Surface energy and mean nearest-neighbour distance across a set of films that contain molybdenum

Below, 10 films that contain molybdenum are compared by their surface energy and mean nearest-neighbour distance, each calculated with PET-OMAD-S as implemented in UPET.

```
crystal	crystal structure	film	surface energy (J/m²)	mean nearest-neighbour distance (Å)
WMoO4(010)	Cmmm	3.5 Å	1.42	1.949
MoSiC2(10-10)	P6_3mc	5.4 Å	1.75	1.854
MoSiGe(110)	I4mm	9.3 Å	1.88	2.562
W3MoSi8(010)	Cmmm	11.8 Å	2.46	2.553
W4Mo3(110)	I4/mmm	4.4 Å	3.15	2.577
TaWMo2(110)	Heusler	6.8 Å	3.18	2.678
W2Mo3(100)	C2/m	6.5 Å	3.30	2.587
Mo3B2(100)	P4/mbm	12.1 Å	3.35	2.134
W3Mo2(110)	C2/m	12.6 Å	3.45	2.635
W5Mo(100)	C2/m	4.7 Å	4.24	2.624
```

There is a general trend for the mean nearest-neighbour distance to be larger where the surface energy is higher. Still, there are departures from the trend, such as Mo3B2(100) and W4Mo3(110). Here Mo3B2(100) has the higher surface energy, at 3.35 J/m² against 3.15 J/m², while its mean nearest-neighbour distance is smaller, at 2.134 Å against 2.577 Å. Likewise, the surface energy of W5Mo(100) (4.24 J/m²) is higher than that of TaWMo2(110) (3.18 J/m²), even though the mean nearest-neighbour distance of W5Mo(100) is smaller: 2.624 Å against 2.678 Å. The mean nearest-neighbour distance spans from 1.854 Å for MoSiC2(10-10) up to 2.678 Å for TaWMo2(110).